**Minimum direct gaps of crystals of space group P-43m**

For 9 crystals of space group P-43m I have computed the minimum direct gaps with GLLB-SC, using GPAW. The results are collected in the table below. The crystal structures used here had previously been relaxed with PBEsol. The mean atomic mass in the table is not a result of the calculations. It follows directly from the chemical formula.

```
crystal	minimum direct gap (eV)	mean atomic mass (u)
Si5Ge3	0.8	44.8
Zn3CdO4	1.7	46.6
Zn3CdS4	3.2	54.6
TaCu3S4	3.6	62.5
VCu3Se4	1.8	69.7
Zn3CdSe4	2.0	78.1
Al3InSb4	1.5	85.4
Zn3CdTe4	1.8	102.4
TaCu3Te4	2.2	110.2
```

For these crystals, minimum direct gap and mean atomic mass seem to vary independently of one another. Stepping down the group in Zn3CdO4 1.7 eV, Zn3CdS4 3.2 eV, Zn3CdSe4 2.0 eV, Zn3CdTe4 1.8 eV does not change the minimum direct gap in a uniform direction. The largest minimum direct gap in the table belongs to TaCu3S4 and the smallest to Si5Ge3.